### Crystals that contain copper and their Debye temperature, Poisson's ratio and longitudinal speed of sound

We used VASP with AM05 to calculate the Debye temperature, Poisson's ratio and longitudinal speed of sound of 6 crystals that contain copper. The table shows the values.

| crystal | elastic Debye temperature (K) | Poisson's ratio | longitudinal speed of sound (km/s) |
|---|---|---|---|
| CuSe (zinc blende) | 167.41 | 0.434 | 3.92 |
| GaInCu2O4 (P-3m1) | 381.45 | 0.360 | 5.63 |
| Zn2NiCu (Pmmm) | 348.92 | 0.351 | 4.96 |
| ScGaCu2O4 (P-3m1) | 449.57 | 0.349 | 6.36 |
| Mg2AlCuSe4 (I-42m) | 263.20 | 0.338 | 4.58 |
| NaCu2 (cubic Laves) | 346.61 | 0.267 | 4.60 |

At 0.434, the Poisson's ratio of CuSe is the highest in the set. The Poisson's ratio of NaCu2 is the lowest, at 0.267. We find no clear link between the Poisson's ratio and the longitudinal speed of sound here.